Calculations with MACE-MPA-0 in MACE were carried out for 8 crystals of three elements. The table lists the resulting bulk modulus and volume per atom.

| crystal | bulk modulus (GPa) | volume per atom (Å³) |
|---|---|---|
| Na3Li5Se4 (P-43m) | 29 | 21.74 |
| Cu3BiS4 (P-43m) | 59 | 20.49 |
| MgSn5O6 (Cm) | 41 | 18.74 |
| TiTaRu2 (P4/mmm) | 225 | 15.15 |
| Ti2W3Si4 (C2/m) | 216 | 14.49 |
| ScSn3N4 (Pm-3m) | 112 | 13.98 |
| Co2NiSi2 (P3m1) | 193 | 11.95 |
| ScNbC2 (P4/mmm) | 228 | 11.93 |

The bulk modulus ranged from 29 GPa for Na3Li5Se4 to 228 GPa for ScNbC2. A higher bulk modulus mostly went together with a smaller volume per atom. TiTaRu2 and ScSn3N4 went against this trend. TiTaRu2 had the higher bulk modulus of the two (225 GPa against 112 GPa), yet its volume per atom was larger: 15.15 Å³ against 13.98 Å³.